### Crystals of space group Cc: density, band gap and volume per atom

Here are calculated values for 9 crystals of space group Cc, covering density, band gap and volume per atom, obtained with PBE using VASP. The mean atomic mass given in the table is derived from the formula alone.

| crystal | density (g/cm³) | band gap (eV) | volume per atom (Å³) | mean atomic mass (u) |
|---|---|---|---|---|
| AlP3O9 | 2.8 | 5.6 | 12.16 | 20.3 |
| Si5GeN8 | 3.5 | 4.1 | 10.98 | 23.2 |
| YMg2VO6 | 3.7 | 2.2 | 12.71 | 28.4 |
| Li2GeS3 | 2.4 | 2.4 | 20.74 | 30.4 |
| GeO2 | 3.4 | 3.3 | 16.90 | 34.9 |
| SiGeSnO6 | 4.4 | 2.4 | 13.16 | 35.0 |
| AlInO3 | 4.1 | 2.3 | 15.47 | 38.0 |
| AlIn3As4 | 5.0 | 0.0 | 27.96 | 83.9 |
| InSbTe3 | 5.3 | 0.7 | 38.49 | 123.9 |

The volume per atom spans from 10.98 Å³ for Si5GeN8 up to 38.49 Å³ for InSbTe3. As a rough rule in this table, the mean atomic mass is higher for crystals whose volume per atom is larger, although not every pair follows it. The trend breaks for Li2GeS3 relative to SiGeSnO6, where a larger volume per atom (20.74 Å³ rather than 13.16 Å³) comes with a mean atomic mass that is lower, namely 30.4 u rather than 35.0 u. Taking only the 3 crystals that contain indium, the average volume per atom is 27.31 Å³, compared with 14.44 Å³ for those that do not.